# Data set: crystals of space group P4_2/mmc that contain oxygen and their maximum zone-centre phonon frequency without LO shift, mean nearest-neighbour distance and minimum optical phonon frequency

We consider 9 crystals of space group P4_2/mmc that contain oxygen. For each of them, maximum zone-centre phonon frequency without LO shift, mean nearest-neighbour distance and minimum optical phonon frequency were calculated with PBEsol, using the unnamed plane-wave code.

```
crystal     max. phonon at Γ, no LO shift (cm⁻¹)  mean nearest-neighbour distance (Å)  min. optical phonon at Γ (cm⁻¹)
CoO                                          621                               1.8544                           199.66
NiO                                          671                               1.8619                           215.75
CuO                                          539                               1.9274                           175.58
MnO                                          628                               1.9285                           202.33
PdO                                          602                               2.0207                           157.03
PtO                                          634                               2.0356                           135.50
BaSrHfTiO6                                   849                               2.1542                          −266.07
BaSrHfSnO6                                   815                               2.2217                          −130.05
BaSrHfPbO6                                   779                               2.2439                          −167.30
```

Compare any two crystals in the table. In most cases, the one with the higher minimum optical phonon frequency has the smaller mean nearest-neighbour distance. An exception to the trend: NiO has a higher minimum optical phonon frequency than CoO (215.75 cm⁻¹ against 199.66 cm⁻¹), but a larger mean nearest-neighbour distance (1.8619 Å against 1.8544 Å). Look at NiO 1.8619 Å, PdO 2.0207 Å, PtO 2.0356 Å. The crystals differ only in one element, which descends its group. The mean nearest-neighbour distance increases throughout. The mean nearest-neighbour distance ranges from 1.8544 Å for CoO to 2.2439 Å for BaSrHfPbO6. So BaSrHfPbO6 has the largest value, and CoO has the smallest.

Look at the signs of the phonon frequencies in the table. A negative value marks an imaginary frequency. Such a frequency tells us that this form of the structure is not stable. Calculations of this kind do not tell us whether all of these crystals can be made. Some of them exist only on paper.